Poisson's ratio, bulk modulus and transverse speed of sound calculated for crystals of space group P3m1 that contain carbon

This table reports the Poisson's ratio, bulk modulus and transverse speed of sound of 14 crystals of space group P3m1 that contain carbon, calculated with PET-OMat-S using UPET. The mean atomic mass is not a calculated result but follows directly from the chemical formula.

| crystal | mean atomic mass (u) | Poisson's ratio | bulk modulus (GPa) | transverse speed of sound (km/s) |
|---|---|---|---|---|
| Ti2Si3C5 | 24.0 | 0.286 | 181 | 5.122 |
| TaSi7C8 | 29.6 | 0.260 | 204 | 5.092 |
| Ti2NbCN2 | 38.1 | 0.263 | 265 | 4.926 |
| HfTi3Al2C2 | 50.0 | 0.194 | 133 | 4.260 |
| TaSi2C3 | 45.5 | 0.269 | 197 | 4.095 |
| Si3Ge2SnC2 | 46.5 | 0.245 | 93 | 3.605 |
| Si12Sn3C | 44.1 | 0.262 | 78 | 3.583 |
| ZrNb3Mo2C3 | 66.4 | 0.324 | 202 | 3.202 |
| HfMoSi2C4 | 47.3 | 0.353 | 182 | 3.066 |
| HfMoC | 95.5 | 0.317 | 198 | 2.719 |
| HfWC | 124.8 | 0.296 | 219 | 2.658 |
| HfCrC | 80.8 | 0.317 | 154 | 2.492 |
| GeSn3C2 | 75.5 | 0.300 | 74 | 2.353 |
| GePb2C | 124.8 | 0.363 | 46 | 1.318 |

Crystals with a higher mean atomic mass tend to have a lower transverse speed of sound. This does not hold for HfTi3Al2C2 compared with Si12Sn3C. With a higher mean atomic mass, 50.0 u versus 44.1 u, HfTi3Al2C2 nonetheless has a higher transverse speed of sound, 4.260 km/s versus 3.583 km/s. Another exception concerns HfMoC and GeSn3C2: HfMoC has the higher mean atomic mass of the two (95.5 u versus 75.5 u), yet its transverse speed of sound (2.719 km/s) is higher than that of GeSn3C2 (2.353 km/s). No uniform trend of the transverse speed of sound accompanies the steps down the group in HfCrC 2.492 km/s, HfMoC 2.719 km/s, HfWC 2.658 km/s. On average, crystals that contain titanium (3 of them) show a transverse speed of sound of 4.769 km/s, and the others one of 3.108 km/s. At the upper end of the range of transverse speed of sound lies Ti2Si3C5 with 5.122 km/s, and at the lower end GePb2C with 1.318 km/s.